The electron affinity, band gap and ionisation energy of 9 films with (110) faces were calculated with HSE06@PBE in GPAW and are listed below. Before these calculations, the structures had been relaxed with r2SCAN.

| crystal | crystal structure | film | electron affinity (eV) | band gap (eV) | ionisation energy (eV) |
|---|---|---|---|---|---|
| SrF2(110) | fluorite | 4.1 Å | 1.0 | 7.77 | 8.79 |
| LiCl(110) | rock salt | 10.7 Å | 1.3 | 6.38 | 7.71 |
| Na2PtH6(110) | Fm-3m | 5.1 Å | 1.7 | 5.15 | 6.84 |
| AgGaS2(110) | I-42d | 6.1 Å | 3.7 | 3.04 | 6.76 |
| Cd3SeS2(110) | Cmc2_1 | 6.3 Å | 3.8 | 2.80 | 6.64 |
| ZnSiP2(110) | I-42d | 5.7 Å | 5.0 | 0.91 | 5.95 |
| MgPb2Te2Se(110) | I4mm | 9.4 Å | 3.6 | 1.18 | 4.76 |
| C(110) | diamond | 8.8 Å, H-capped | 0.8 | 2.84 | 3.66 |
| NbN(110) | I4_1md | 17.5 Å | 2.2 | 0.77 | 3.01 |

In most cases, the crystal with the larger band gap also has the higher ionisation energy. C(110) and ZnSiP2(110) go against this. C(110) has the larger band gap (2.84 eV against 0.91 eV), yet its ionisation energy is lower: 3.66 eV against 5.95 eV.

SrF2(110) has the highest ionisation energy in the table, 8.79 eV, and NbN(110) the lowest, 3.01 eV. Similar band gap, different ionisation energy: Cd3SeS2(110) has 2.80 eV and 6.64 eV, C(110) has 2.84 eV and 3.66 eV.